## Minimum direct gaps for crystals that contain sodium

The table lists minimum direct gaps for 10 crystals that contain sodium, calculated with HSEsol in VASP 6.6.1. Geometry relaxation was done separately, with PBEsol. The mean atomic mass is not a calculated result. It follows from the formula.

```
crystal    structure  mean atomic mass (u)  minimum direct gap (eV)
Na3P        P6_3/mmc                 24.99                    1.073
NaZnAs        P4/nmm                 54.43                    1.199
NaMgSb        P4/nmm                 56.35                    1.715
Na4BN2Cl      P4/mmm                 20.78                    2.092
CsNa2CuS2       P4mm                 51.09                    1.531
Na2O           Pn-3m                 20.66                    1.811
NaTa3O8         Pmmn                 57.82                    4.606
NaZnP         P4/nmm                 39.78                    1.746
Na6BiSb        P-6m2                 58.59                    0.546
Na2ScAuF6      Fm-3m                 40.19                    2.866
```

Minimum direct gap and mean atomic mass show no clear relation in this table. The minimum direct gap of NaTa3O8, 4.606 eV, is the largest in the table. That of Na6BiSb, 0.546 eV, is the smallest. Similar minimum direct gap, different mean atomic mass: NaMgSb (1.715 eV, 56.35 u) and NaZnP (1.746 eV, 39.78 u).